# Density and volume per atom of crystals that contain boron

I calculated the density and volume per atom of 15 crystals that contain boron with SevenNet-l3i5, running SevenNet, and set out the values in the table below. Note that only the mean atomic mass is not calculated here: it is determined by the formula.

| crystal | structure | density (g/cm³) | volume per atom (Å³) | mean atomic mass (u) |
|---|---|---|---|---|
| LaRh3B | Pm-3m | 9.644 | 15.8 | 91.7 |
| Ru2BSb | P2_1 | 9.075 | 15.3 | 83.7 |
| YCo2Ni2B | C222 | 7.490 | 12.4 | 55.8 |
| Mn2GaB | Pmn2_1 | 7.208 | 11.0 | 47.6 |
| Cr3B2 | P4/mbm | 6.521 | 9.0 | 35.5 |
| AlIn2BN4 | I-4 | 5.846 | 11.5 | 40.4 |
| MnB2 | R-3m | 5.609 | 7.6 | 25.5 |
| B4SbAs5 | R3m | 5.553 | 16.1 | 54.0 |
| AlInBSb3 | Cm | 5.226 | 27.4 | 86.3 |
| LaAl2BO6 | R32 | 4.963 | 10.0 | 30.0 |
| ScB4As5 | R3m | 4.868 | 15.8 | 46.3 |
| MgSnB2O6 | R-3 | 4.347 | 10.0 | 26.1 |
| InBSF4 | F-43m | 4.032 | 13.8 | 33.4 |
| ScB2 | P6/mmm | 3.661 | 10.1 | 22.2 |
| LiSiBO4 | I-4 | 2.671 | 9.8 | 15.7 |

The density ranges from 2.671 g/cm³ for LiSiBO4 to 9.644 g/cm³ for LaRh3B. By and large, density and mean atomic mass move in the same direction in this table. A counterexample: Mn2GaB (density 7.208 g/cm³, mean atomic mass 47.6 u) and AlInBSb3 (density 5.226 g/cm³, mean atomic mass 86.3 u). The density of Mn2GaB is higher, yet its mean atomic mass is lower. I attribute the lower density of AlInBSb3 to the room its atoms take up alone: 27.4 Å³ per atom, against 11.0 Å³ in Mn2GaB. This outweighs the greater mean atomic mass of AlInBSb3. Likewise, MnB2 has a higher density than ScB4As5, at 5.609 g/cm³ against 4.868 g/cm³, while its mean atomic mass of 25.5 u is nonetheless lower than the value of 46.3 u for ScB4As5. One might expect ScB4As5, with its heavier atoms, to be denser than MnB2. It is not, because each atom in ScB4As5 occupies 15.8 Å³, compared with 7.6 Å³ in MnB2, and this extra volume more than offsets the extra mass. The mean density is 3.994 g/cm³ for the 3 crystals that contain oxygen and 6.228 g/cm³ for all the others.